### Point defects in crystals that contain phosphorus: calculated defect formation energy and maximum gap near the Fermi level

For 10 point defects in crystals that contain phosphorus I calculated the defect formation energy and maximum gap near the Fermi level with PBE in Quantum ESPRESSO. The results are in the table that follows.

```json
[
  {"crystal": "AlGaInP3", "crystal structure": "P3m1", "defect": "Ga-on-In antisite (site 2 of 2), cell of 36 atoms", "defect formation energy (eV)": -0.54, "max. gap near the Fermi level (eV)": 0.983},
  {"crystal": "AlGaSbP", "crystal structure": "Pmm2", "defect": "Ga-on-Al antisite, cell of 32 atoms", "defect formation energy (eV)": 0.22, "max. gap near the Fermi level (eV)": 0.242},
  {"crystal": "Li5PCl2", "crystal structure": "P2/m", "defect": "Li vacancy (site 3 of 5), cell of 31 atoms", "defect formation energy (eV)": 1.71, "max. gap near the Fermi level (eV)": 1.853},
  {"crystal": "AlInP2", "crystal structure": "P-4m2", "defect": "Cu interstitial, cell of 33 atoms", "defect formation energy (eV)": 1.80, "max. gap near the Fermi level (eV)": 1.131},
  {"crystal": "AlGa2As2P", "crystal structure": "Imm2", "defect": "P-on-Ga antisite, cell of 30 atoms", "defect formation energy (eV)": 2.43, "max. gap near the Fermi level (eV)": 0.521},
  {"crystal": "Al7GaP2N6", "crystal structure": "Cm", "defect": "Al interstitial, cell of 33 atoms", "defect formation energy (eV)": 2.93, "max. gap near the Fermi level (eV)": 0.334},
  {"crystal": "Al2Ga3As3P2", "crystal structure": "R3m", "defect": "Ga-on-P antisite (next to 4 Al), cell of 30 atoms", "defect formation energy (eV)": 3.12, "max. gap near the Fermi level (eV)": 0.605},
  {"crystal": "Ga5InP6", "crystal structure": "P3m1", "defect": "P vacancy (site 1 of 6), cell of 35 atoms", "defect formation energy (eV)": 3.33, "max. gap near the Fermi level (eV)": 0.208},
  {"crystal": "Al5GaP6", "crystal structure": "Cm", "defect": "P vacancy (site 5 of 6), cell of 35 atoms", "defect formation energy (eV)": 3.98, "max. gap near the Fermi level (eV)": 0.991},
  {"crystal": "Li3PO4", "crystal structure": "Pmn2_1", "defect": "O vacancy (site 1 of 3), cell of 31 atoms", "defect formation energy (eV)": 5.09, "max. gap near the Fermi level (eV)": 4.572}
]
```

The defect formation energy ranges from -0.54 eV for the Ga-on-In antisite in AlGaInP3 to 5.09 eV for the O vacancy in Li3PO4. Comparing maximum gap near the Fermi level with defect formation energy across these crystals gives no recognisable trend. I treat the defects as neutral, with energies for exchanging atoms with the pure elements.